We used the unnamed code with HSE06 to calculate the distance to the site's neighbours and substitution energy of 11 nickel-doped crystals. The table shows what came out.

```
crystal  crystal structure                      defect  mean distance to neighbours (Å)  substitution energy (eV)
AlCu                  C2/m  Ni-doped, cell of 30 atoms                             2.56                    −0.992
CoSn2               I4/mcm  Ni-doped, cell of 24 atoms                             2.72                    −0.867
TiAlCu2            Heusler  Ni-doped, cell of 32 atoms                             2.56                    −0.862
TaAlCo2            Heusler  Ni-doped, cell of 32 atoms                             2.59                    −0.262
MnPt3           Cu3Au type  Ni-doped, cell of 32 atoms                             2.74                    −0.106
Pt2Ge                P-62m  Ni-doped, cell of 27 atoms                             2.77                     0.392
CoPtO2                R-3m  Ni-doped, cell of 28 atoms                             1.98                     0.423
PtMo3                Pm-3n  Ni-doped, cell of 32 atoms                             2.70                     0.742
Ir3W              P6_3/mmc  Ni-doped, cell of 24 atoms                             2.70                     0.789
Cu4Pd                 C2/m  Ni-doped, cell of 30 atoms                             2.56                     0.905
In7Pd3               Im-3m  Ni-doped, cell of 40 atoms                             2.73                     1.125
```

We looked for a link between the substitution energy and the distance to the site's neighbours, but in this table there is no clear one. All defects here are neutral. Their energies are given for atoms exchanged with the pure elements.